Table contents: bulk modulus and Young's modulus of 9 crystals of space group Fmmm, from MACE-MPA-0 calculations performed with MACE.

\begin{tabular}{lrr}
\hline
crystal & bulk modulus (GPa) & Young's modulus (GPa) \\
\hline
W3Mo2Si10 & 283 & 467 \\
V2FeCo5N2 & 217 & 327 \\
Y2Sc4AlInN8 & 182 & 293 \\
Ta2VAl9 & 151 & 248 \\
Mn2Fe3 & 102 & 185 \\
Al2Co3Cu3 & 152 & 175 \\
Al2Co3Ag3 & 126 & 141 \\
Cs3Rb3Br2O2 & 19 & 27 \\
CsSnPbCl5 & 10 & 14 \\
\hline
\end{tabular}

- Crystals with a higher Young's modulus tend to have a higher bulk modulus.
- Ta2VAl9 deviates from this trend: its Young's modulus (248 GPa) exceeds that of Al2Co3Cu3 (175 GPa), yet its bulk modulus (151 GPa) is lower than that of Al2Co3Cu3 (152 GPa).
- The Young's modulus of W3Mo2Si10, 467 GPa, is the maximum of the set. The minimum, 14 GPa, belongs to CsSnPbCl5.